We consider 8 films with (110) faces. For each of them, band gap, surface energy and mean nearest-neighbour distance were calculated with PBE, using the unnamed plane-wave code.

\begin{tabular}{lrrrrr}
\hline
crystal & crystal structure & film & band gap (eV) & surface energy (J/m²) & mean nearest-neighbour distance (Å) \\
\hline
CrCo2Si(110) & Heusler & 6.0 Å & 0.0 & 2.16 & 2.37 \\
Al2CoCu(110) & P4/mmm & 12.2 Å & 0.0 & 1.54 & 2.47 \\
BAs(110) & zinc blende & 10.2 Å & 0.4 & 1.46 & 2.05 \\
TiNb4N5(110) & I4/mmm & 4.4 Å & 0.0 & 1.07 & 2.14 \\
ZnO(110) & zinc blende & 9.8 Å & 1.2 & 0.87 & 1.95 \\
BaSrSi4(110) & C222\_1 & 13.3 Å & 0.0 & 0.79 & 2.66 \\
LuVO4(110) & I4\_1/amd & 7.5 Å & 2.6 & 0.75 & 1.81 \\
ZnTe(110) & zinc blende & 10.9 Å & 1.6 & 0.24 & 2.63 \\
\hline
\end{tabular}

Compare any two crystals in the table. In most cases, the one with the larger band gap has the lower surface energy. An exception to the trend: BAs(110) has a larger band gap than BaSrSi4(110) (0.4 eV against 0.0 eV), but a higher surface energy (1.46 J/m² against 0.79 J/m²).